## Work function and density of states near the Fermi level: films with (010) faces that contain aluminium

Each of the 8 films with (010) faces that contain aluminium in this table has its work function and density of states near the Fermi level given, calculated with r2SCAN in the unnamed plane-wave code. Before these calculations, the structures had been relaxed with PBE.

```
crystal,crystal structure,film,work function (eV),DOS within 0.2 eV of the Fermi level (states/eV per atom)
Ba3Al2Si2(010),Immm,7.7 Å,3.212,0.64
AlWMo2N4(010),Cm,4.6 Å,3.543,0.23
Al2NiCu(010),Cm,5.8 Å,4.169,0.48
TiAl2(010),Cmmm,18.2 Å,4.330,0.43
AlNiCu(010),Cm,5.5 Å,4.338,0.50
HfNbAl6(010),C2/m,5.8 Å,4.370,0.66
Al5Cu3Rh2(010),Cm,6.1 Å,4.602,0.43
Al3Cu4AgPt2(010),Cm,8.4 Å,4.635,0.37
```

Sorting by work function does not bring the density of states near the Fermi level into any clear order. The work function ranges from 3.212 eV for Ba3Al2Si2(010) up to 4.635 eV for Al3Cu4AgPt2(010).